This exercise uses 8 crystals that contain lead. Their effective hole mass and minimum direct gap come from calculations with LDA in SIESTA. Structure relaxation was done earlier, with PBE+D3(BJ). Note the mean atomic mass column. It is taken from the formula, not from the calculations.

| crystal | mean atomic mass (u) | hole mass (mₑ) | minimum direct gap (eV) |
|---|---|---|---|
| MgPbO2 (Amm2) | 65.9 | 0.723 | 1.2 |
| Nb2PbBi2O9 (I4/mmm) | 68.2 | 0.864 | 2.1 |
| PbO (Pmn2_1) | 111.6 | 3.008 | 1.8 |
| Nb2PbAs2O9 (I4/mmm) | 49.1 | 1.932 | 1.2 |
| SnPbP2 (R3m) | 97.0 | 0.384 | 0.6 |
| Nb2PbSb2O9 (I4/mmm) | 55.8 | 0.776 | 2.0 |
| MgPbSeS (P3m1) | 85.6 | 0.270 | 0.4 |
| SiPbN2 (P3m1) | 65.8 | 0.431 | 1.1 |

There is a trend. A larger effective hole mass tends to go with a larger minimum direct gap. PbO has a larger effective hole mass than Nb2PbBi2O9 (3.008 mₑ against 0.864 mₑ). Yet its minimum direct gap is smaller: 1.8 eV against 2.1 eV. Going down the group in Nb2PbAs2O9 1.2 eV, Nb2PbSb2O9 2.0 eV, Nb2PbBi2O9 2.1 eV, the minimum direct gap rises step by step.

The calculations say nothing about whether each crystal can actually be made. Some of them exist only on paper.